### Calculated values of minimum direct gaps across crystals of space group P2_1

Using GPAW at the HSE06@PBE level, we calculated the minimum direct gaps of 13 crystals of space group P2_1. The results are tabulated below. The crystal structures were relaxed beforehand with PBE. The mean atomic mass is derived from the formula alone and is included for reference.

| crystal | minimum direct gap (eV) | mean atomic mass (u) |
|---|---|---|
| AlPO4 | 7.28 | 20 |
| ZnTl2Br4 | 4.38 | 113 |
| RbBiP2Se6 | 2.74 | 83 |
| CsBiP2Se6 | 2.81 | 88 |
| SnCO4 | 3.55 | 32 |
| ZnTl2Cl4 | 4.95 | 88 |
| YAlInN3 | 3.18 | 45 |
| GeSnO4 | 4.04 | 43 |
| LuTaO4 | 5.37 | 70 |
| MgI2O6 | 4.88 | 42 |
| Al2GaPN2 | 3.60 | 30 |
| ZnTl2I4 | 3.70 | 140 |
| LuNbO4 | 5.05 | 55 |

No clear trend links the minimum direct gap to the mean atomic mass across this set.